Table of formation energy, lattice parameter a, maximum zone-centre phonon frequency without LO shift and minimum optical phonon frequency for crystals with the Heusler structure

For 12 crystals with the Heusler structure, the formation energy, lattice parameter a, maximum zone-centre phonon frequency without LO shift and minimum optical phonon frequency were calculated with SevenNet-0 using SevenNet, and the results are collected in the following table.

| crystal | formation energy (eV/atom) | a (Å) | max. phonon at Γ, no LO shift (cm⁻¹) | min. optical phonon at Γ (cm⁻¹) |
|---|---|---|---|---|
| ScCd2Ru | −0.0720 | 6.724 | 175 | 42.16 |
| LiSc2Rh | −0.5628 | 6.577 | 326 | 45.66 |
| TiNbRu2 | −0.4935 | 6.274 | 166 | 55.21 |
| MnAu2Sn | −0.0169 | 6.733 | 103 | 63.12 |
| Al2CoPt | −0.7861 | 5.930 | 246 | 65.42 |
| LiSc2Co | −0.1691 | 6.465 | 375 | 72.96 |
| LiSc2Ir | −0.6745 | 6.548 | 325 | 73.43 |
| CuAg2Sn | 0.0853 | 6.598 | 129 | 78.75 |
| Ni2AuSi | −0.1351 | 5.890 | 198 | 107.66 |
| Ni2AuSn | −0.1271 | 6.206 | 162 | 111.84 |
| Co2ReSi | −0.1310 | 5.726 | 239 | 126.54 |
| Ni2CuSi | −0.3491 | 5.614 | 260 | 157.29 |

Crystals with a higher minimum optical phonon frequency tend to have a smaller lattice parameter a, although the relation is not strict. Not every pair follows this rule. With 78.75 cm⁻¹ against 55.21 cm⁻¹, CuAg2Sn has a higher minimum optical phonon frequency than TiNbRu2, but its lattice parameter a is larger: 6.598 Å compared with 6.274 Å. The largest lattice parameter a in the table belongs to MnAu2Sn (6.733 Å), while Ni2CuSi has the smallest (5.614 Å).